Each row of the table is one of 8 crystals that contain iridium, and the columns give its density of states near the Fermi level, volume per atom and formation energy. The numbers were calculated in the unnamed plane-wave code with r2SCAN.

```
crystal   structure  DOS within 0.2 eV of the Fermi level (states/eV per atom)  volume per atom (Å³)  formation energy (eV/atom)
IrSe2        rutile                                                        1.1                20.746                     -0.1138
ThAlIr        P-62m                                                        0.5                20.649                     -1.0285
ThGaIr        P-62m                                                        0.6                20.549                     -0.9889
Ta6RhIr        Pm-3                                                        0.4                16.964                     -0.4466
Al6Cu3Ir       P3m1                                                        0.2                14.921                     -0.4476
Ti2CuIr      P2_1/m                                                        0.9                14.844                     -0.3953
V2Ir3Ru3       R-3m                                                        0.8                13.624                     -0.3451
V5Ir           Cmmm                                                        0.7                13.243                     -0.3555
```

The formation energy ranges from -1.0285 eV/atom for ThAlIr to -0.1138 eV/atom for IrSe2. Across the table, a higher formation energy tends to go with a higher density of states near the Fermi level. Ta6RhIr and ThGaIr are an example where the tendency fails: the formation energy of Ta6RhIr is higher (-0.4466 eV/atom against -0.9889 eV/atom), and still its density of states near the Fermi level, 0.4 states/eV per atom, is lower than the 0.6 states/eV per atom found for ThGaIr.